## Crystals of space group P6_3/mmc that contain magnesium: mean nearest-neighbour distance and formation energy

The rows hold 13 crystals of space group P6_3/mmc that contain magnesium. Their mean nearest-neighbour distance and formation energy are calculated values, obtained with PET-MAD-S 1.6 in UPET. Mean atomic mass comes from the formula alone, not from the calculations.

```
crystal,mean nearest-neighbour distance (Å),formation energy (eV/atom),mean atomic mass (u)
MgHfSi,2.7220,-0.2403,77
MgTe,2.8205,-0.9920,76
Mg3Hg,3.0246,-0.1474,68
Mg3Ir,2.6548,-0.3422,66
BaMg2,3.4512,-0.1319,62
MgReN2,2.1211,-0.5477,60
CsMgCl3,2.7315,-2.2942,53
Mg3Cd,3.0789,-0.0726,46
SrMg2,3.4073,-0.1263,45
Mg3Ag,2.9890,-0.1023,45
CaMg2,3.2908,-0.1414,30
Li2MgGa,2.6812,-0.1882,27
Mg3Al,3.0314,-0.0055,25
```

Sort the rows by mean nearest-neighbour distance, and the formation energy mostly rises along with it. Exceptions exist. Take BaMg2: its mean nearest-neighbour distance, 3.4512 Å, is larger than that of Mg3Al, 3.0314 Å. Yet its formation energy, −0.1319 eV/atom, is lower than that of Mg3Al, −0.0055 eV/atom.